Lattice parameter c and mean nearest-neighbour distance across crystals of space group R-3c that contain carbon, computed values

This report covers 18 crystals of space group R-3c that contain carbon. Their lattice parameter c and mean nearest-neighbour distance were obtained from r2SCAN calculations carried out with VASP. The mean atomic mass in the table is not a result of the calculations but follows directly from the formula.

| crystal | c (Å) | mean nearest-neighbour distance (Å) | mean atomic mass (u) |
|---|---|---|---|
| Pd3C | 14.215 | 2.064 | 82.82 |
| CdSe3C | 20.220 | 2.046 | 72.27 |
| ZnSe3C | 19.071 | 2.013 | 62.86 |
| Zr3C2 | 16.238 | 2.320 | 59.54 |
| Co3C | 12.718 | 1.880 | 47.20 |
| Ni3C | 12.840 | 1.871 | 47.02 |
| Fe3C | 13.098 | 1.933 | 44.89 |
| CdCS3 | 19.273 | 1.904 | 44.12 |
| ZnCS3 | 18.057 | 1.868 | 34.71 |
| CdCO3 | 16.285 | 1.494 | 34.48 |
| SrCO3 | 18.387 | 1.538 | 29.53 |
| ZnCO3 | 14.953 | 1.454 | 25.08 |
| CoCO3 | 14.765 | 1.452 | 23.79 |
| NiCO3 | 14.605 | 1.444 | 23.74 |
| FeCO3 | 15.092 | 1.459 | 23.17 |
| MnCO3 | 15.513 | 1.470 | 22.99 |
| CaCO3 | 16.936 | 1.505 | 20.02 |
| MgCO3 | 14.888 | 1.450 | 16.86 |

In this table the mean nearest-neighbour distance and the lattice parameter c show no clear relation to each other.